Calculations with r2SCAN in VASP gave the maximum atomic spin moments of the 14 crystals of space group I-4m2 in this table. A separate method, PBEsol, was used to relax the structures first. The mean atomic mass needs no calculation of the crystal. The formula gives it.

| crystal | mean atomic mass (u) | max. spin moment of an atom (μB) |
|---|---|---|
| GdCoAgB2 | 69.13 | 6.812 |
| SrEuSi4 | 58.65 | 6.434 |
| LiMnAgS2 | 46.77 | 4.207 |
| MnPtSb | 123.93 | 4.160 |
| NbMnC | 53.29 | 3.043 |
| ErVO4 | 47.03 | 2.978 |
| TaMnC | 82.63 | 2.917 |
| ErCoAuB2 | 88.96 | 2.911 |
| MnCrB2 | 32.14 | 2.183 |
| LaCoAuGe2 | 108.01 | 1.699 |
| YCoAgB2 | 55.47 | 1.237 |
| TiVO4 | 27.13 | 1.032 |
| HfCoNiSi2 | 70.46 | 0.834 |
| TiNbO4 | 34.13 | 0.487 |

The maximum atomic spin moment ranges from 0.487 μB for TiNbO4 to 6.812 μB for GdCoAgB2. Across this table, maximum atomic spin moment and mean atomic mass vary without a clear connection.